### Point defects in crystals that contain tin: change in volume per atom and distance to the site's neighbours

The following table gives calculated values for the change in volume per atom and distance to the site's neighbours of 8 point defects in crystals that contain tin. All values come from PBE calculations performed in VASP 6.6.1.

| crystal | crystal structure | defect | change in volume (%) | mean distance to neighbours (Å) |
|---|---|---|---|---|
| Si3Sn | R3 | Al-doped, cell of 24 atoms | -1.617 | 2.528 |
| GeSn2Te2Se | P3m1 | 12.5% In | -0.601 | 3.210 |
| Si2GeSn | P-4m2 | Sb-doped, +0.75% biaxial strain in the (001) plane, cell of 32 atoms | 0.075 | 2.635 |
| IrSn2 | fluorite | 12.5% Pt | 0.691 | 2.828 |
| SiSnC2 | P-4m2 | B-doped, cell of 32 atoms | 1.166 | 2.103 |
| CaSc2SnO6 | R3 | Y-doped, cell of 40 atoms | 1.556 | 2.264 |
| Si4SnC5 | I-4m2 | 10% B | 1.771 | 2.087 |
| Si2Sn | I-4m2 | 25% As | 3.746 | 2.474 |

A larger change in volume per atom is usually accompanied by a smaller distance to the site's neighbours in this table. Not every crystal fits. IrSn2 with 12.5% Pt has a larger change in volume per atom than Al-doped Si3Sn (0.691 % against -1.617 %), but a larger distance to the site's neighbours (2.828 Å against 2.528 Å). For the 5 crystals that contain silicon, the distance to the site's neighbours averages 2.365 Å. The other crystals have a mean value of 2.767 Å. Among the crystals in the table, GeSn2Te2Se with 12.5% In has the largest distance to the site's neighbours, at 3.210 Å, while Si4SnC5 with 10% B has the smallest, at 2.087 Å.